### Computed values for crystals that contain nitrogen: density and volume per atom

The table covers 11 crystals that contain nitrogen. Its columns give the density and volume per atom, as calculated with r2SCAN in VASP. The mean atomic mass depends only on the formula. The calculations do not affect it.

| crystal | structure | density (g/cm³) | volume per atom (Å³) | mean atomic mass (u) |
|---|---|---|---|---|
| B2PN | Cm | 2.851 | 9.70 | 16.65 |
| B2AsN | Cm | 4.490 | 10.22 | 27.64 |
| Mg2ZnN2 | P-3m1 | 4.201 | 11.23 | 28.40 |
| Zr3Si6Ge3N16 | P1 | 4.235 | 12.38 | 31.58 |
| Ni2CN | P4/mmm | 7.212 | 8.26 | 35.85 |
| LaSc6GaN8 | C2/m | 5.003 | 12.25 | 36.90 |
| GaBSbN | P3m1 | 5.927 | 15.15 | 54.08 |
| La3Ni2B2N3 | I4/mmm | 7.072 | 14.03 | 59.78 |
| TiTaNbCN2 | P1 | 8.807 | 11.37 | 60.29 |
| Cd2Ge2Br3N3 | R3 | 5.907 | 18.32 | 65.18 |
| Zr2N | rutile | 6.734 | 16.15 | 65.48 |

The mean atomic mass and the volume per atom tend to rise together. A higher mean atomic mass usually goes with a larger volume per atom. Ni2CN goes against this tendency when set beside B2AsN. Its mean atomic mass is higher (35.85 u against 27.64 u). Its volume per atom is smaller (8.26 Å³ against 10.22 Å³). Of the crystals in the table, Cd2Ge2Br3N3 has the largest volume per atom, at 18.32 Å³. Ni2CN has the smallest, at 8.26 Å³.